Crystals that contain indium: minimum direct gap and elastic constant C12

The table below lists the minimum direct gap and elastic constant C12 of 11 crystals that contain indium, calculated with PBEsol in VASP. The mean atomic mass column needs no calculation of the crystal. The formula fixes it.

```
crystal     structure  minimum direct gap (eV)  C12 (GPa)  mean atomic mass (u)
YGa2InO6           R3                      2.6     162.43                 43.92
KSrIn3P4        P-43m                      0.4      30.17                 66.12
Al3InO6           R-3                      3.8     104.02                 29.18
ScInN2          P-6m2                      0.6     155.81                 46.95
ScInN2         P4/nmm                      0.5      80.97                 46.95
GaIn2Cu3O6      P-3m1                      0.8      85.32                 48.83
InOF             R-3m                      1.8     123.52                 49.94
AlInCu2Se4      P-3m1                      0.7      31.19                 73.10
InI         NiAs type                      0.5      13.71                120.86
Cs2InAgCl6      Fm-3m                      0.8      23.62                 70.12
RbCaInP2        P-4m2                      0.9      20.91                 60.46
```

Crystals with a higher elastic constant C12 mostly have a lower mean atomic mass. Not every pair follows this. For AlInCu2Se4 and RbCaInP2 the elastic constant C12 is 31.19 GPa and 20.91 GPa, and the mean atomic mass is 73.10 u and 60.46 u, so AlInCu2Se4 has the higher elastic constant C12 but the higher mean atomic mass. InOF is another exception: its elastic constant C12 is higher than that of ScInN2 (P4/nmm) (123.52 GPa against 80.97 GPa), yet its mean atomic mass is higher (49.94 u against 46.95 u). Start with the extremes: the elastic constant C12 is highest for YGa2InO6, at 162.43 GPa, and lowest for InI, at 13.71 GPa.